**The distance to the site's neighbours and change in volume per atom of point defects in crystals that contain oxygen**

Below, the distance to the site's neighbours and change in volume per atom of 9 point defects in crystals that contain oxygen are shown. These values were obtained from r2SCAN calculations in the unnamed plane-wave code.

```
crystal,crystal structure,defect,mean distance to neighbours (Å),change in volume (%)
Al2CoO4,spinel,"Ga-doped, cell of 56 atoms",1.87,0.04
MnNiHO3,Cmc2_1,"Al-doped, cell of 24 atoms",1.87,-1.39
TiTa2O6,C2/m,4.17% N,2.00,-0.08
ZnSnO3,R-3,12.5% Ta,2.01,0.93
CdSnO3,R-3,"Sb-doped, cell of 40 atoms",2.02,0.93
WO3,P4/ncc,12.5% In,2.06,6.18
Zn3TeO6,R3,16.7% Fe,2.07,1.18
YVO4,I4_1/a,"Se-doped, cell of 24 atoms",2.27,6.35
SnO2,rutile,3.12% P,2.36,3.01
```

The change in volume per atom and the distance to the site's neighbours tend to rise together. A larger change in volume per atom is mostly found with a larger distance to the site's neighbours. Against this tendency, the distance to the site's neighbours of Ga-doped Al2CoO4 (1.87 Å) is smaller than that of TiTa2O6 with 4.17% N (2.00 Å), although Ga-doped Al2CoO4 has a larger change in volume per atom (0.04 % against -0.08 %). Of all entries, the change in volume per atom of Se-doped YVO4 is largest (6.35 %). That of Al-doped MnNiHO3 is smallest (-1.39 %).